We calculated density of states near the Fermi level and volume per atom for 12 crystals that contain nickel with PBEsol, running SIESTA. The values follow.

| crystal | structure | DOS within 0.2 eV of the Fermi level (states/eV per atom) | volume per atom (Å³) |
|---|---|---|---|
| Mn2NiCu | R3m | 1.240 | 10.612 |
| Ni8W | I4/mmm | 1.206 | 10.784 |
| Ni2Pt | P2_1/m | 1.604 | 12.155 |
| HfNi2 | cubic Laves | 0.645 | 13.161 |
| ZrHfNi4Si4 | Cmmm | 0.550 | 13.385 |
| NiPdPtRu3 | Pmm2 | 1.472 | 13.390 |
| Al3Ni2 | P-3m1 | 0.262 | 13.599 |
| MgInNi2 | Heusler | 0.597 | 14.341 |
| Ni6Sn2BiSb | Pmm2 | 0.539 | 15.543 |
| BaNiSeO | Cmcm | 0.756 | 19.317 |
| NiAuSn2 | P-3m1 | 0.448 | 19.399 |
| Ba2NiWS6 | Fm-3m | 0.430 | 20.839 |

Broadly, volume per atom falls as density of states near the Fermi level rises. The tendency fails for BaNiSeO and ZrHfNi4Si4: density of states near the Fermi level 0.756 states/eV per atom against 0.550 states/eV per atom, volume per atom 19.317 Å³ against 13.385 Å³. The crystal with the higher density of states near the Fermi level, BaNiSeO, has the larger volume per atom. The highest density of states near the Fermi level is that of Ni2Pt, at 1.604 states/eV per atom, and the lowest is that of Al3Ni2, at 0.262 states/eV per atom.